Results for crystals of space group Pm that contain tellurium: band gap, Poisson's ratio and effective electron mass

The table lists the band gap, Poisson's ratio and effective electron mass of 8 crystals of space group Pm that contain tellurium, as calculated at the PBEsol level with the unnamed plane-wave code.

| crystal | band gap (eV) | Poisson's ratio | electron mass (mₑ) |
|---|---|---|---|
| Mg2Cd2TeS3 | 1.11 | 0.36 | 0.2 |
| Mg4TeS3 | 1.98 | 0.36 | 0.2 |
| MgZn2CdTe4 | 1.01 | 0.33 | 0.1 |
| MgZnCd2TeS3 | 1.12 | 0.35 | 0.2 |
| Mg8TeSeS6 | 1.95 | 0.36 | 0.2 |
| MgZnCd2Te4 | 1.05 | 0.34 | 0.1 |
| In4TeS3 | 0.44 | 0.25 | 0.3 |
| Mg3CdTe4 | 1.79 | 0.36 | 0.2 |

Crystals with a higher Poisson's ratio tend to have a larger band gap as well. Mg2Cd2TeS3 goes against this: its Poisson's ratio is higher than that of MgZnCd2TeS3 (0.36 against 0.35), yet its band gap is smaller (1.11 eV against 1.12 eV).